For 19 films that contain zirconium, the surface energy, mean nearest-neighbour distance and density of states near the Fermi level were calculated with PBE using VASP. The results are collected in the following table.

| crystal | crystal structure | film | surface energy (J/m²) | mean nearest-neighbour distance (Å) | DOS within 0.2 eV of the Fermi level (states/eV per atom) |
|---|---|---|---|---|---|
| Zr2Ag(001) | I4/mmm | 12.1 Å | 2.304 | 3.010 | 1.426 |
| MgZr2TiBi2(100) | Immm | 4.2 Å | 0.942 | 2.963 | 1.223 |
| Zr2Zn(101) | I4/mmm | 15.8 Å | 1.664 | 2.916 | 1.089 |
| ZrNbZn2(010) | Amm2 | 9.5 Å | 1.532 | 2.639 | 1.048 |
| ZrTiGe2(010) | Amm2 | 5.8 Å | 1.507 | 2.696 | 0.880 |
| Cs2ZrAsP(100) | Immm | 10.3 Å | 0.196 | 2.923 | 0.870 |
| ZrTiN(100) | Pmn2_1 | 7.9 Å | 2.234 | 2.068 | 0.866 |
| ZrSiGe(010) | Fdd2 | 4.6 Å | 1.429 | 2.563 | 0.730 |
| ZrHfN(010) | Cmmm | 11.5 Å | 2.103 | 2.227 | 0.703 |
| ZrHf2C3(10-10) | P-3m1 | 8.6 Å | 3.858 | 2.196 | 0.642 |
| ZrInCuBi(100) | P4/nmm | 8.4 Å | 0.429 | 2.787 | 0.618 |
| ZrHfSi2(010) | Pmc2_1 | 15.9 Å | 2.280 | 2.582 | 0.587 |
| ZrNbSi2(11-20) | R-3m | 3.7 Å | 1.776 | 2.486 | 0.566 |
| ZrHfTiN3(010) | Imm2 | 4.5 Å | 1.383 | 2.172 | 0.522 |
| ZrCuSiAs(100) | P4/nmm | 7.3 Å | 1.554 | 2.509 | 0.509 |
| ZrHfCN(11-20) | P3m1 | 8.0 Å | 2.751 | 2.181 | 0.506 |
| Zr2TiN3(110) | I4/mmm | 9.0 Å | 1.299 | 2.140 | 0.464 |
| ZrHfWN3(010) | Imm2 | 4.5 Å | 1.124 | 2.168 | 0.310 |
| ZrInCN(110) | P4/mmm | 7.0 Å | 0.895 | 2.246 | 0.294 |

At the two ends of the range in density of states near the Fermi level are ZrInCN(110), with 0.294 states/eV per atom, and Zr2Ag(001), with 1.426 states/eV per atom. A higher density of states near the Fermi level mostly goes together with a larger mean nearest-neighbour distance in this table.

Not every pair follows the trend, however. ZrTiN(100) has a higher density of states near the Fermi level than ZrCuSiAs(100), with 0.866 states/eV per atom compared with 0.509 states/eV per atom, but its mean nearest-neighbour distance of 2.068 Å is smaller than the 2.509 Å of ZrCuSiAs(100). Dividing the table into the 7 crystals that contain nitrogen and the remainder gives mean densities of states near the Fermi level of 0.524 states/eV per atom and 0.849 states/eV per atom, respectively.